### Density of states near the Fermi level and mean nearest-neighbour distance for a set of films that contain sulfur

For 10 films that contain sulfur we computed the density of states near the Fermi level and mean nearest-neighbour distance at the r2SCAN level in VASP. The results are given in the following table.

| crystal | crystal structure | film | DOS within 0.2 eV of the Fermi level (states/eV per atom) | mean nearest-neighbour distance (Å) |
|---|---|---|---|---|
| ZnNiS4(010) | P2_1/c | 11.4 Å | 0.4 | 2.166 |
| V3S4(0001) | P6_3/m | 6.4 Å | 0.7 | 2.250 |
| ScS(110) | rock salt | 3.6 Å | 0.9 | 2.454 |
| TlNi2S2(101) | I4/mmm | 3.6 Å | 0.6 | 2.324 |
| Pd4S(001) | P-42_1c | 11.1 Å | 0.5 | 2.303 |
| NbS(11-20) | WC type | 4.9 Å | 0.2 | 2.495 |
| ThS(110) | rock salt | 10.0 Å | 0.9 | 2.830 |
| ZnCuTeS(11-20) | R3m | 3.8 Å | 0.4 | 2.254 |
| YS(001) | rock salt | 21.8 Å | 0.4 | 2.720 |
| YTi2S4I(101) | P4/mmm | 4.1 Å | 0.8 | 2.414 |

The density of states near the Fermi level does not follow the mean nearest-neighbour distance in any obvious way here. For V3S4(0001) the mean nearest-neighbour distance is 2.250 Å and for ZnCuTeS(11-20) it is 2.254 Å, which is nearly the same. The densities of states near the Fermi level differ clearly, though, at 0.7 states/eV per atom and 0.4 states/eV per atom.